For 15 films that contain oxygen, I computed the ionisation energy, electron affinity and band gap with GPAW at the PBE0@PBE level, and the results are collected in the following table. All structures had first been relaxed using r2SCAN.

| crystal | crystal structure | film | ionisation energy (eV) | electron affinity (eV) | band gap (eV) |
|---|---|---|---|---|---|
| Cs2O(11-20) | R-3m | 6.2 Å | 3.79 | 1.0 | 2.74 |
| Ta2O5(010) | Cmmm | 13.0 Å | 7.21 | 3.7 | 3.50 |
| InHO2(100) | Pmn2_1 | 5.0 Å | 7.79 | 4.0 | 3.81 |
| Nb2O5(010) | Pmmn | 19.3 Å | 7.40 | 3.5 | 3.89 |
| Y2O3(010) | Pccn | 18.2 Å | 5.50 | 1.2 | 4.28 |
| Ge2N2O(110) | Cmc2_1 | 19.7 Å | 7.90 | 3.5 | 4.37 |
| Rb2CO3(10-11) | P6_3/mcm | 6.1 Å | 4.93 | 0.4 | 4.48 |
| AgReO4(001) | I4_1/a | 11.6 Å | 8.89 | 4.4 | 4.49 |
| Sr2HfSnO6(100) | I4/m | 8.5 Å | 7.68 | 2.7 | 4.97 |
| La2SO2(10-11) | P-3m1 | 9.3 Å | 5.86 | 0.9 | 5.00 |
| LaLuO3(100) | P2_1/m | 11.9 Å | 6.97 | 1.3 | 5.65 |
| HfO2(001) | Pbca | 15.2 Å | 8.81 | 2.5 | 6.29 |
| SiO2(0001) | P3_221 | 7.3 Å | 10.21 | 3.8 | 6.41 |
| RbBrO3(11-20) | R3m | 9.2 Å | 8.12 | 1.5 | 6.58 |
| LaTaO4(010) | P2/c | 17.0 Å | 8.28 | 1.6 | 6.71 |

- The ionisation energy is highest for SiO2(0001) and lowest for Cs2O(11-20), with values of 10.21 eV and 3.79 eV.
- Crystals with a higher ionisation energy mostly have a larger electron affinity as well.
- Compared with Ta2O5(010), RbBrO3(11-20) has a higher ionisation energy, 8.12 eV against 7.21 eV. Its electron affinity, however, is smaller: 1.5 eV for RbBrO3(11-20) and 3.7 eV for Ta2O5(010).
- Although the ionisation energy is almost equal for AgReO4(001) (8.89 eV) and HfO2(001) (8.81 eV), the electron affinity is 4.4 eV for AgReO4(001) and 2.5 eV for HfO2(001).